The data set covers 16 crystals of space group R-3m. For each crystal it gives mean nearest-neighbour distance and density, calculated with PET-OMat-S using UPET.

| crystal | mean nearest-neighbour distance (Å) | density (g/cm³) |
|---|---|---|
| Al4CdNi | 2.45 | 4.28 |
| Li3AgCl4 | 2.61 | 3.05 |
| CoNi3 | 2.47 | 9.06 |
| AlCuSe2 | 2.35 | 4.58 |
| FeCo2Pt4 | 2.64 | 16.11 |
| BSb | 2.02 | 5.84 |
| TaAuN2 | 2.08 | 12.39 |
| La2Mg17 | 3.05 | 2.44 |
| TaNb | 2.86 | 12.12 |
| GeSb2Te4 | 3.04 | 6.54 |
| MnCo | 2.44 | 9.11 |
| ZrNbO4 | 2.19 | 6.28 |
| YTaP2Cl2 | 2.59 | 5.08 |
| LiY3Hg2Pd2 | 2.88 | 7.49 |
| MnFeCo3Pt3 | 2.65 | 13.63 |
| MnNi6O8 | 2.02 | 5.94 |

The density ranges from 2.44 g/cm³ for La2Mg17 to 16.11 g/cm³ for FeCo2Pt4. In this table, density and mean nearest-neighbour distance show no clear relation. The mean density is 11.98 g/cm³ for the 4 crystals that contain cobalt. For the remaining crystals it is 6.34 g/cm³.